# Values of lattice parameter b and band gap in a set of crystals of space group Fddd

For 6 crystals of space group Fddd, the lattice parameter b and band gap were calculated with LDA using CP2K 2026.2, and the results are collected below. Unlike the calculated columns, the mean atomic mass comes from the formula.

| crystal | mean atomic mass (u) | b (Å) | band gap (eV) |
|---|---|---|---|
| TiGe2 | 64.4 | 8.4803 | 0.00 |
| SiO2 | 20.0 | 9.3811 | 7.09 |
| Na2SO4 | 20.3 | 9.5546 | 5.14 |
| TiSi2 | 34.7 | 8.1438 | 0.00 |
| BiOF | 81.3 | 8.0942 | 2.59 |
| Na2SeO4 | 27.0 | 9.9258 | 3.34 |

Crystals with a higher mean atomic mass tend to have a smaller band gap. The trend does not hold for BiOF and TiSi2, among others: BiOF has the higher mean atomic mass of the two (81.3 u against 34.7 u) but a larger band gap (2.59 eV against 0.00 eV). LDA tends to give band gaps below the measured values.